I calculated the net spin moments per atom of 9 crystals of space group R32 with PBEsol. The program used was Quantum ESPRESSO 7.5. The results are collected in the table. The calculations did not produce the mean atomic mass. It was worked out from the formula.

| crystal | net moment per atom (μB) | mean atomic mass (u) |
|---|---|---|
| SrTi2B2O7 | 0.167 | 26.4 |
| LaFe3B4O12 | 0.750 | 27.1 |
| LaNi3B4O12 | 0.150 | 27.5 |
| LiFe2AgO6 | 0.566 | 32.2 |
| SrTi3O6 | 0.198 | 32.7 |
| LaAlFe2O6 | 0.603 | 37.4 |
| CaHfFe2O6 | 0.586 | 42.6 |
| Cr6Sb5P | 1.173 | 79.3 |
| Co2NiRh3 | 1.078 | 80.9 |

In most cases, a larger net spin moment per atom goes with a higher mean atomic mass. The trend does not hold for LaFe3B4O12 and SrTi3O6. LaFe3B4O12 has a net spin moment per atom of 0.750 μB, while SrTi3O6 has 0.198 μB. However, LaFe3B4O12 has a mean atomic mass of 27.1 u, which is lower than the 32.7 u of SrTi3O6. Of all crystals in the table, Cr6Sb5P has the largest net spin moment per atom, at 1.173 μB. LaNi3B4O12 has the smallest net spin moment per atom, at 0.150 μB.